### Crystals that contain oxygen: longitudinal speed of sound, Young's modulus, formation energy and Poisson's ratio

Calculations with MACE-MPA-0 in MACE 0.3.16 give the longitudinal speed of sound, Young's modulus, formation energy and Poisson's ratio of the 8 crystals that contain oxygen listed here.

| crystal | structure | longitudinal speed of sound (km/s) | Young's modulus (GPa) | formation energy (eV/atom) | Poisson's ratio |
|---|---|---|---|---|---|
| Ta2Cd2O7 | Fd-3m | 5.896 | 215.63 | -2.419 | 0.28 |
| Ba4TiNbSn2O12 | I4/mmm | 6.126 | 211.00 | -2.726 | 0.23 |
| Ba2HfPbO6 | Fm-3m | 5.380 | 185.25 | -2.688 | 0.27 |
| HfSi3PbO9 | P-6c2 | 5.635 | 124.43 | -2.920 | 0.29 |
| ZrHf3O8 | I-42d | 5.498 | 117.35 | -3.674 | 0.38 |
| NbPbAsO6 | P312 | 4.892 | 101.23 | -1.916 | 0.32 |
| ZnCuPb2O6 | R3 | 4.434 | 89.20 | -1.007 | 0.38 |
| Ge3Sn9O16 | C222 | 3.907 | 55.28 | -1.590 | 0.35 |

On the whole, the crystals whose Poisson's ratio is higher are those whose Young's modulus is lower. One counterexample is ZrHf3O8, whose Poisson's ratio of 0.38 is higher than that of Ge3Sn9O16 (0.35), although its Young's modulus, 117.35 GPa, is higher than the 55.28 GPa of Ge3Sn9O16. Some of the crystals considered here exist only on paper, and calculations like these do not show whether all of them can be made.